Below are 8 crystals that contain silver. Their volume per atom and Fermi velocity were calculated using mBEEF as implemented in VASP 6.6.1.

```
crystal  structure  volume per atom (Å³)  mean Fermi velocity (×10⁵ m/s)
InAgSe2       R-3m                 22.90                           3.221
AgAu          Pmmn                 17.18                          11.917
AgRu     CsCl type                 15.05                           3.752
AgPt          Pmmn                 15.84                           8.720
CuAg          Pmmn                 14.49                          10.280
AgPd          Pmmn                 16.02                           4.542
AgAuO2        R-3m                 15.30                           3.315
AgPt     CsCl type                 15.87                           3.257
```

- The largest volume per atom belongs to InAgSe2 (22.90 Å³), the smallest volume per atom to CuAg (14.49 Å³).
- Across these crystals, the volume per atom shows no clear trend with the Fermi velocity.
- For InAgSe2 and AgPt (CsCl type) the Fermi velocity is almost equal (3.221 ×10⁵ m/s, 3.257 ×10⁵ m/s), whereas the volume per atom is 22.90 Å³ for one and 15.87 Å³ for the other.